Calculated minimum direct gaps for crystals that contain bismuth

For 6 crystals that contain bismuth, minimum direct gaps were calculated with LDA in PySCF 2.15.1, and the table gives the results. Before these calculations, all structures had been relaxed with rVV10. Mean atomic mass needs no calculation and is derived from the formula.

```
crystal     structure  minimum direct gap (eV)  mean atomic mass (u)
GeBiSb3S7        P3m1                      0.3                 72.61
SnBiSbTe4         R3m                      0.2                137.12
GeSnBi4S8        C2/m                      0.5                 91.70
GeBi3SbTe7       P3m1                      0.3                142.88
GeBi4Te7        P-3m1                      0.4                150.15
GeBiSb3Te7       P3m1                      0.2                128.34
```

In these data, mean atomic mass does not follow minimum direct gap in any clear way. Not all of these crystals are necessarily possible to make, which these calculations cannot show, and some exist only on paper.